Here are change in volume per atom and distance to the site's neighbours for 9 point defects in crystals that contain cobalt. None of these are measured. They were calculated with r2SCAN+rVV10 in VASP.

\begin{tabular}{lrrrr}
\hline
crystal & crystal structure & defect & change in volume (\%) & mean distance to neighbours (Å) \\
\hline
CoNi2PtSi4 & Pm & 25\% Ga & 2.58 & 2.50 \\
Al6CoRhRu4 & P4mm & 16.7\% Ga & 0.27 & 2.72 \\
FeCoNiPt & P2/m & 25\% Zn & 0.40 & 2.62 \\
FeCo5 & P-6m2 & 20\% Ni & -0.09 & 2.47 \\
Co4NiSi10 & C2/m & 25\% Pt & 4.87 & 2.47 \\
CoB & Pnma & 25\% Fe & 1.60 & 2.13 \\
CoNi4Si10 & Immm & 10\% In & 5.36 & 2.65 \\
CoNiRu & P3m1 & 25\% Au & 2.92 & 2.63 \\
Fe3Co2Ni7 & Pmm2 & 14.3\% Pt & 4.47 & 2.57 \\
\hline
\end{tabular}

Knowing the distance to the site's neighbours of a crystal here does not help to guess its change in volume per atom.